Below are the shear modulus and elastic constant C44 for 17 crystals of two elements, calculated with PBEsol as implemented in the unnamed code.

| crystal | shear modulus (GPa) | C44 (GPa) |
|---|---|---|
| LiCd3 (Cu3Au type) | 17 | 24 |
| SiSn4 (R-3m) | 24 | 23 |
| Cr2Te3 (R-3) | 32 | 41 |
| LuAg (CsCl type) | 37 | 46 |
| Ta2Ag (CdI2 type) | 50 | 31 |
| CoSb3 (Im-3) | 63 | 54 |
| NbAs (NiAs type) | 64 | 107 |
| BePd (CsCl type) | 72 | 89 |
| TiAl (P4/mmm) | 72 | 121 |
| AgPt7 (Fm-3m) | 82 | 100 |
| ZrRu (CsCl type) | 85 | 68 |
| CuPt7 (Fm-3m) | 90 | 108 |
| Cr2Ga (I4/mmm) | 106 | 101 |
| Nb3W5 (Im-3m) | 113 | 100 |
| RuW (WC type) | 132 | 120 |
| AlW3 (Pm-3n) | 152 | 126 |
| WN (P6_3/mmc) | 241 | 242 |

The shear modulus spans from 17 GPa for LiCd3 up to 241 GPa for WN. As a rough rule in this table, the elastic constant C44 is higher for crystals whose shear modulus is higher, although not every pair follows it.

One pair that goes against the trend is Nb3W5 and TiAl. The shear modulus is 113 GPa for Nb3W5 and 72 GPa for TiAl, while the elastic constant C44 is 100 GPa and 121 GPa, so the elastic constant C44 of Nb3W5 is lower despite its higher shear modulus. Splitting the table, the 4 crystals that contain tungsten come to a mean shear modulus of 160 GPa, and the others to 61 GPa.